This table gives band gap and effective electron mass for 6 crystals that contain gold. The values are not measured. They were calculated with AM05, using SIESTA.

| crystal | structure | band gap (eV) | electron mass (mₑ) |
|---|---|---|---|
| Au2O3 | Fdd2 | 0.727 | 0.938 |
| NaAuO | Cmme | 1.687 | 0.827 |
| AgAu3O2 | R-3m | 0.752 | 0.821 |
| ScAuO2 | P6_3/mmc | 1.808 | 0.608 |
| Au2Se | Pn-3m | 1.724 | 0.293 |
| AlCd2AuTe4 | I-42m | 0.494 | 0.053 |

ScAuO2 has the largest band gap, 1.808 eV. AlCd2AuTe4 has the smallest, 0.494 eV. The band gap does not follow the effective electron mass in any clear way for these crystals. Compare NaAuO and AgAu3O2. Their effective electron masses are close, 0.827 mₑ against 0.821 mₑ. Their band gaps are not: 1.687 eV against 0.752 eV.